## Crystals of three elements: minimum direct gap and volume per atom

This table contains minimum direct gap and volume per atom of 9 crystals of three elements. The values come from r2SCAN+D3(BJ)-ATM calculations run in the unnamed code. Mean atomic mass is given for reference and is fixed by the formula of each crystal.

| crystal | minimum direct gap (eV) | volume per atom (Å³) | mean atomic mass (u) |
|---|---|---|---|
| Ga3Sb2As (I-4m2) | 0.370 | 26.41 | 87.9 |
| GaInTe2 (P-6m2) | 0.856 | 33.41 | 109.9 |
| H2C7S6 (P-1) | 1.226 | 15.34 | 18.6 |
| Zn2CdTe3 (I-4m2) | 1.532 | 30.27 | 104.3 |
| SiSeS (P3m1) | 1.803 | 20.00 | 46.4 |
| BiVO4 (I4_1/a) | 2.470 | 12.61 | 54.0 |
| ZrHfO4 (P2/c) | 4.795 | 14.12 | 55.6 |
| CaCO3 (R-3c) | 5.917 | 12.16 | 20.0 |
| RbSbF6 (R-3) | 6.318 | 15.75 | 40.2 |

The largest volume per atom in the table belongs to GaInTe2 (33.41 Å³), the smallest to CaCO3 (12.16 Å³). Volume per atom and mean atomic mass tend to move together here. Crystals with a larger volume per atom mostly show a higher mean atomic mass. H2C7S6 and BiVO4 do not follow this tendency. H2C7S6 has the larger volume per atom (15.34 Å³ against 12.61 Å³), but its mean atomic mass is lower (18.6 u against 54.0 u). The comparison of SiSeS with ZrHfO4 runs against the tendency too: volume per atom is 20.00 Å³ for SiSeS and 14.12 Å³ for ZrHfO4, so SiSeS has the larger volume per atom, but mean atomic mass is 46.4 u for SiSeS and 55.6 u for ZrHfO4, which makes it lower for SiSeS. The mean volume per atom is 12.96 Å³ among the 3 crystals that contain oxygen and 23.53 Å³ among the rest.